## Calculated defect formation energy, outward shift of the neighbours and maximum shift of a host atom for point defects in crystals that contain nitrogen

For this report, 9 point defects in crystals that contain nitrogen were studied. Their defect formation energy, outward shift of the neighbours and maximum shift of a host atom, as calculated with PET-OMat-S in UPET 0.3.1, are shown in the table.

```
crystal     crystal structure                                              defect  defect formation energy (eV)  mean outward shift of neighbours (Å)  max. shift of a host atom (Å)
Si3N4                   Fd-3m          Si vacancy (4-fold site), cell of 27 atoms                         9.280                                  0.32                           0.34
Al2Ga4As5N                 Pm   As-on-Ga antisite (site 1 of 4), cell of 24 atoms                         1.548                                  0.09                           0.29
InAlN2                  I-42d                 Al-on-In antisite, cell of 32 atoms                        −2.437                                 −0.20                           0.20
ScInN2                   P2/m           N vacancy (site 4 of 4), cell of 23 atoms                         1.634                                 −0.02                           0.17
WMoN2                    P3m1  N vacancy (next to 3 Mo and 1 W), cell of 35 atoms                         1.525                                 −0.13                           0.16
Hf2TiCN2                P-3m1                        Hf vacancy, cell of 23 atoms                         5.219                                  0.08                           0.12
ZrTiN                  Pmn2_1                         N vacancy, cell of 23 atoms                         4.089                                  0.05                           0.11
AlTlNi6N2              P4/mmm         Ni vacancy (14-fold site), cell of 39 atoms                         0.828                                  0.01                           0.05
Ta5NbN6                  Pmm2           N vacancy (site 3 of 4), cell of 23 atoms                         3.723                                  0.00                           0.02
```

The outward shift of the neighbours ranges from −0.20 Å for the Al-on-In antisite in InAlN2 up to 0.32 Å for the Si vacancy in Si3N4. There is a general tendency for the outward shift of the neighbours and the defect formation energy to rise together, so a larger outward shift of the neighbours usually comes with a higher defect formation energy. The As-on-Ga antisite in Al2Ga4As5N and the N vacancy in ZrTiN go against this tendency. The As-on-Ga antisite in Al2Ga4As5N has the larger outward shift of the neighbours of the two (0.09 Å against 0.05 Å), but its defect formation energy (1.548 eV) is lower than that of the N vacancy in ZrTiN (4.089 eV). All defects considered here are neutral. Their energies refer to atoms exchanged with the pure elements.